### Calculated maximum zone-centre phonon frequency without LO shift and minimum optical phonon frequency for crystals that contain selenium

This entry collects maximum zone-centre phonon frequency without LO shift and minimum optical phonon frequency of 7 crystals that contain selenium. We calculated everything with MACE-MPA-0+D3(BJ), using MACE. The column for mean atomic mass is just taken from the formula, no calculation involved.

```
crystal,mean atomic mass (u),"max. phonon at Γ, no LO shift (cm⁻¹)",min. optical phonon at Γ (cm⁻¹)
SiSe2 (Ibam),62.0,451.2,50
Zn3Cd3Se5S (P3m1),80.0,305.6,20
Cd2SeS (P3m1),84.0,254.8,33
Hf3TiSe8 (P-4m2),101.3,231.0,-39
InCuSe2 (I-42d),84.1,214.4,52
SnSe2 (CdI2 type),92.2,212.5,117
Bi2Sb2Te4SeS (Cm),128.3,207.8,40
```

The maximum zone-centre phonon frequency without LO shift of SiSe2 is highest in the table at 451.2 cm⁻¹, while that of Bi2Sb2Te4SeS is lowest at 207.8 cm⁻¹. In most cases the crystal with the higher mean atomic mass has the lower maximum zone-centre phonon frequency without LO shift. Hf3TiSe8 and InCuSe2 don't fit this. The mean atomic mass of Hf3TiSe8 is higher (101.3 u vs. 84.1 u), but its maximum zone-centre phonon frequency without LO shift of 231.0 cm⁻¹ is higher than the 214.4 cm⁻¹ of InCuSe2.

In the phonon table below, any negative frequency is an imaginary frequency. Where one shows up, the structure isn't stable as it is.